Entries: 8 crystals that contain strontium. Columns: band gaps, as calculated with PBE in Elk. These calculations use structures previously relaxed with PBEsol. The atomic mass column is taken from the formula and was not calculated.

| crystal | band gap (eV) | mean atomic mass (u) |
|---|---|---|
| Sr2CaMgF8 (I4/mmm) | 6.4 | 32.6 |
| SrTiO3 (P4mm) | 1.9 | 36.7 |
| SrSnO3 (cubic perovskite) | 1.5 | 50.9 |
| Sr3PCl3 (Pm-3m) | 1.6 | 57.2 |
| SrCa2SbN (P4/mmm) | 0.2 | 60.7 |
| SrBrF (P6_3/mmc) | 5.0 | 62.2 |
| SrGe2 (CdI2 type) | 0.0 | 77.6 |
| BaSr (CsCl type) | 0.0 | 112.5 |

The band gap tends to fall as the mean atomic mass rises, with some exceptions. The comparison between SrBrF and SrSnO3 breaks the pattern. The mean atomic mass is 62.2 u for SrBrF and 50.9 u for SrSnO3, but the band gap of SrBrF, 5.0 eV, is larger than the 1.5 eV found for SrSnO3.